# A table of volume per atom, formation energy and effective electron mass for crystals of 5 elements

Let me start with what is in the table: 11 crystals of 5 elements and their volume per atom, formation energy and effective electron mass, each value from a VASP 6.6.1 calculation with r2SCAN.

| crystal | structure | volume per atom (Å³) | formation energy (eV/atom) | electron mass (mₑ) |
|---|---|---|---|---|
| Ba2SrCaZr4O12 | I4/mmm | 14.492 | -3.5891 | 0.5 |
| Mg2Zn3CdTe2Se4 | Cm | 26.800 | -0.9207 | 0.1 |
| BaSr2Sn4PbO12 | I4/mmm | 13.659 | -2.2618 | 0.2 |
| CsK3P2O6F2 | Pmn2_1 | 17.682 | -2.6168 | 0.5 |
| AlGaCu2Te2Se2 | C2 | 24.502 | -0.5046 | 0.1 |
| Al8In2Sb2As3P5 | Cm | 23.755 | -0.5147 | 0.3 |
| Ba2SrHf2TiO9 | Cmmm | 13.655 | -3.6441 | 1.1 |
| Zn2Ag4Si2S5O3 | P1 | 17.770 | -0.9897 | 0.3 |
| NaLiSc2Hf4O12 | Pm | 11.651 | -3.5904 | 1.7 |
| HfIn4Si2GeO14 | Cm | 12.983 | -2.4240 | 0.4 |
| CdAg2SiSe2S2 | C2 | 23.833 | -0.4990 | 0.2 |

There's a trend here: go to a higher formation energy and the effective electron mass tends to be smaller. Take Al8In2Sb2As3P5 and BaSr2Sn4PbO12, though. The formation energy of Al8In2Sb2As3P5 is higher, -0.5147 eV/atom to -2.2618 eV/atom, but its effective electron mass, at 0.3 mₑ, is larger than the 0.2 mₑ of BaSr2Sn4PbO12.

Look also at CdAg2SiSe2S2 and Mg2Zn3CdTe2Se4. With -0.4990 eV/atom against -0.9207 eV/atom, CdAg2SiSe2S2 has the higher formation energy, but its effective electron mass of 0.2 mₑ is larger than the 0.1 mₑ of Mg2Zn3CdTe2Se4, so this pair breaks the tendency as well. Here's one grouping: 3 crystals that contain hafnium, with a mean effective electron mass of 1.1 mₑ, and the others, with a mean of 0.3 mₑ. A pair worth pointing out is Ba2SrCaZr4O12 and NaLiSc2Hf4O12, whose formation energy is nearly equal at -3.5891 eV/atom and -3.5904 eV/atom while their effective electron mass clearly isn't, at 0.5 mₑ and 1.7 mₑ.